Change in volume per atom and distance to the site's neighbours in point defects in crystals that contain palladium, computed values

Calculated values only: change in volume per atom and distance to the site's neighbours of 15 point defects in crystals that contain palladium, obtained with VASP at the PBEsol level.

```json
[
  {"crystal": "CuPd", "crystal structure": "CsCl type", "defect": "Cd-doped, cell of 32 atoms", "change in volume (%)": 1.79, "mean distance to neighbours (Å)": 2.6571},
  {"crystal": "InPd5P", "crystal structure": "P4/mmm", "defect": "16.7% As", "change in volume (%)": 0.70, "mean distance to neighbours (Å)": 2.4630},
  {"crystal": "Al2Pd", "crystal structure": "antifluorite", "defect": "25% Pt", "change in volume (%)": -0.05, "mean distance to neighbours (Å)": 2.5479},
  {"crystal": "TlPd3", "crystal structure": "I4/mmm", "defect": "25% Pb", "change in volume (%)": 0.43, "mean distance to neighbours (Å)": 2.8429},
  {"crystal": "Pd2Pt2GeSn", "crystal structure": "Pmmm", "defect": "12.5% In", "change in volume (%)": 1.68, "mean distance to neighbours (Å)": 2.7836},
  {"crystal": "AgAuPd2", "crystal structure": "P2/m", "defect": "Cd-doped, cell of 32 atoms", "change in volume (%)": 0.79, "mean distance to neighbours (Å)": 2.8346},
  {"crystal": "HfAlPd", "crystal structure": "half-Heusler", "defect": "6.25% Ag", "change in volume (%)": 0.25, "mean distance to neighbours (Å)": 2.6931},
  {"crystal": "Fe5Co4Pd", "crystal structure": "P4/mmm", "defect": "12.5% Ru", "change in volume (%)": 1.97, "mean distance to neighbours (Å)": 2.4795},
  {"crystal": "Pd2Pt", "crystal structure": "P-3m1", "defect": "Cu-doped, cell of 27 atoms", "change in volume (%)": -0.77, "mean distance to neighbours (Å)": 2.7155},
  {"crystal": "TiPd2WSi4", "crystal structure": "P4/mmm", "defect": "Cu-doped, cell of 32 atoms", "change in volume (%)": -0.37, "mean distance to neighbours (Å)": 2.7913},
  {"crystal": "Rb2Pd3Se4", "crystal structure": "Fddd", "defect": "Fe-doped, cell of 36 atoms", "change in volume (%)": -0.83, "mean distance to neighbours (Å)": 2.3577},
  {"crystal": "PdSeS", "crystal structure": "P2_1/c", "defect": "25% Ir", "change in volume (%)": -7.36, "mean distance to neighbours (Å)": 2.3616},
  {"crystal": "Ti2Pd3", "crystal structure": "Cmcm", "defect": "8.33% Ag", "change in volume (%)": 0.88, "mean distance to neighbours (Å)": 2.8313},
  {"crystal": "Cs2PdCl4", "crystal structure": "P4/mmm", "defect": "Ga-doped, cell of 28 atoms", "change in volume (%)": 2.00, "mean distance to neighbours (Å)": 2.1785},
  {"crystal": "PdPtTeS", "crystal structure": "Pmm2", "defect": "25% Sb", "change in volume (%)": 0.01, "mean distance to neighbours (Å)": 2.5503}
]
```

At 2.8429 Å, the distance to the site's neighbours of TlPd3 with 25% Pb is the largest in the set, while Ga-doped Cs2PdCl4 sits at the bottom with 2.1785 Å. Within this set, the distance to the site's neighbours cannot be read off from the change in volume per atom.